Ionisation energy, band gap and electron affinity for films with (100) faces

Below are the ionisation energy, band gap and electron affinity of 9 films with (100) faces, as calculated using LDA in GPAW. Structural relaxation was carried out separately, with PBE, prior to these calculations.

| crystal | crystal structure | film | ionisation energy (eV) | band gap (eV) | electron affinity (eV) |
|---|---|---|---|---|---|
| BeO(100) | P4_2/mnm | 11.6 Å | 7.0 | 6.551 | 0.42 |
| HfO2(100) | P4_2/nmc | 9.0 Å | 5.4 | 3.070 | 2.34 |
| ZrO2(100) | P4_2/nmc | 9.1 Å | 5.6 | 2.703 | 2.86 |
| SiSn(100) | Pmma | 8.4 Å, H-capped | 4.6 | 1.022 | 3.54 |
| Ga2SbP(100) | Pmn2_1 | 8.3 Å | 5.2 | 1.240 | 3.96 |
| CO2(100) | P4_12_12 | 6.1 Å | 9.2 | 4.790 | 4.41 |
| Te5Se(100) | C2 | 17.5 Å | 5.1 | 0.310 | 4.78 |
| SiGeO4(100) | Cmmm | 12.3 Å | 8.3 | 2.489 | 5.85 |
| AlGaWO6(100) | P-42_1m | 9.2 Å | 7.9 | 1.302 | 6.56 |

There is a general tendency for the ionisation energy to be higher where the band gap is larger. Compare HfO2(100) with AlGaWO6(100): band gap 3.070 eV against 1.302 eV, ionisation energy 5.4 eV against 7.9 eV. Here the larger band gap comes with a lower ionisation energy, contrary to the tendency. The 6 crystals that contain oxygen have a mean band gap of 3.484 eV, against 0.857 eV for the remainder.